## Volume per atom and density of crystals that contain oxygen

Calculated values of the volume per atom and density for 8 crystals that contain oxygen are collected in the table. The calculations used PET-MAD-S 1.6 in UPET. Mean atomic masses come straight from the formula, not from the calculations.

| crystal | structure | volume per atom (Å³) | density (g/cm³) | mean atomic mass (u) |
|---|---|---|---|---|
| K2ScBO4 | F-43m | 15.1 | 2.7 | 24.7 |
| Sr2ZrNbO6 | P4/mmm | 13.7 | 5.5 | 45.5 |
| ZrTiPb2O6 | P4mm | 13.6 | 7.9 | 64.9 |
| NaSbO3 | R-3 | 13.0 | 4.9 | 38.5 |
| MoSe2O9 | Cmmm | 12.8 | 4.3 | 33.2 |
| ZrHfO4 | P2_1 | 11.7 | 7.9 | 55.6 |
| Zr2HfNbO8 | Pmm2 | 11.0 | 7.3 | 48.5 |
| Li8PtO6 | R-3 | 8.4 | 4.6 | 23.1 |

Of all the crystals listed, K2ScBO4 has the largest volume per atom (15.1 Å³) and Li8PtO6 the smallest (8.4 Å³). For these crystals, the density does not follow the volume per atom in any clear way. Recall that the density of a crystal equals its mean atomic mass over its volume per atom. In units of u and Å³, a factor of 1.6605 converts the result to g/cm³.